### Results for crystals that contain oxygen: maximum atomic spin moments

The maximum atomic spin moments of 9 crystals that contain oxygen were computed in VASP at the r2SCAN level and are listed here. All calculations use structures previously relaxed with PBE+U. The mean atomic mass column is derived from each formula rather than computed.

```
crystal       structure  mean atomic mass (u)  max. spin moment of an atom (μB)
MnCr3Co2O8         R-3m                  32.6                               3.9
Mn4Bi2O11          C2/m                  47.9                               2.8
V3Co2AgO8           P-1                  36.2                               2.6
BaSr2Co3O6       P6_322                  48.8                               2.5
YV3B4O12            R32                  23.8                               1.9
Ba3Ni2Ge4O14         C2                  45.4                               1.8
Ti2VPbO7         P2_1/m                  42.4                               1.0
BaVI6O18             P1                  47.6                               1.0
KNa6VO6            R-3m                  23.1                               0.0
```

The maximum atomic spin moment and the mean atomic mass vary here without an evident connection. Of the crystals listed, 3 contain cobalt. Their mean maximum atomic spin moment is 3.0 μB, while that of the others is 1.4 μB. The maximum atomic spin moment ranges from 0.0 μB for KNa6VO6 to 3.9 μB for MnCr3Co2O8.